**Table of ionisation energy and electron affinity for sheets that contain selenium**

For 10 sheets that contain selenium, the ionisation energy and electron affinity were calculated with HSE06@PBE using GPAW 26.7.0, and the results are given below. The geometries are those obtained from an earlier relaxation with PBEsol.

```
crystal      ionisation energy (eV)  electron affinity (eV)
HfSn3Se6S2                      6.6                   5.627
HfSn3Se3S5                      6.7                   5.535
HfW2Se3S3                       5.8                   5.069
Sn3Se4S2                        6.6                   4.959
BiSb3Se2S4                      6.1                   4.878
Zr2Hf2Se3S5                     6.4                   4.793
Zr3Se4S2                        6.2                   4.745
W2MoSe6                         5.3                   3.205
ZnAl2Se4                        5.3                   3.160
WSe2                            5.2                   3.093
```

At the upper end of the range of ionisation energy lies HfSn3Se3S5 with 6.7 eV. At the lower end lies WSe2 with 5.2 eV. A tendency is seen for the electron affinity to be larger where the ionisation energy is higher.

An exception to this tendency is Zr2Hf2Se3S5: its ionisation energy is higher than that of HfW2Se3S3 (6.4 eV against 5.8 eV), yet its electron affinity is smaller (4.793 eV against 5.069 eV). The 7 crystals that contain sulfur have a mean ionisation energy of 6.3 eV, the remaining ones a mean of 5.3 eV.